Minimum optical phonon frequency, Poisson's ratio and maximum zone-centre phonon frequency without LO shift of crystals that contain copper

Using LAMMPS and EAM, the minimum optical phonon frequency, Poisson's ratio and maximum zone-centre phonon frequency without LO shift were calculated for 16 crystals that contain copper. The results are tabulated below. The mean atomic mass requires no calculation beyond the chemical formula of each crystal.

| crystal | min. optical phonon at Γ (cm⁻¹) | Poisson's ratio | mean atomic mass (u) | max. phonon at Γ, no LO shift (cm⁻¹) |
|---|---|---|---|---|
| Al3Cu (P4/mmm) | 124.49 | 0.338 | 36 | 289 |
| Al3Cu (C2/m) | 153.42 | 0.318 | 36 | 435 |
| TiCu (P3m1) | 55.73 | 0.355 | 56 | 282 |
| CoNi6Cu (P4/mmm) | 150.34 | 0.298 | 59 | 315 |
| Co7Cu (P4/mmm) | 74.79 | 0.338 | 60 | 313 |
| Co2Ni2Cu (R-3m) | 77.84 | 0.311 | 60 | 304 |
| CoCu3 (Pmmm) | 113.04 | 0.314 | 62 | 290 |
| CoCu8 (I4/mmm) | 138.09 | 0.332 | 63 | 246 |
| Al6NiCuPt2 (P3m1) | 37.15 | 0.435 | 67 | 344 |
| Co2Cu4Ag (C2/m) | 80.02 | 0.382 | 69 | 256 |
| NiCu2Ag (P2/m) | 34.99 | 0.407 | 73 | 252 |
| CoCuAg2 (R3m) | 58.48 | 0.355 | 85 | 252 |
| TaCoCu (Cmcm) | 56.23 | 0.347 | 101 | 390 |
| Cu2AgPt (I4/mmm) | 109.21 | 0.357 | 108 | 238 |
| Cu3AgPt2 (P3m1) | 32.88 | 0.358 | 115 | 255 |
| CoCuAu2 (C2/m) | 86.29 | 0.380 | 129 | 208 |

- The Poisson's ratios range from 0.298 for CoNi6Cu to 0.435 for Al6NiCuPt2.
- A higher Poisson's ratio usually goes with a lower minimum optical phonon frequency in this table.
- A case that does not fit is the comparison of CoCuAu2 (Poisson's ratio 0.380, minimum optical phonon frequency 86.29 cm⁻¹) with TaCoCu (Poisson's ratio 0.347, minimum optical phonon frequency 56.23 cm⁻¹), where the higher Poisson's ratio is accompanied by a higher minimum optical phonon frequency.
- Of the crystals in the table, 3 contain platinum. Their mean Poisson's ratio is 0.383, while that of the rest is 0.344.
- For Cu2AgPt the Poisson's ratio is 0.357 and the minimum optical phonon frequency 109.21 cm⁻¹. For Cu3AgPt2 the values are 0.358 and 32.88 cm⁻¹, so only the minimum optical phonon frequency differs appreciably.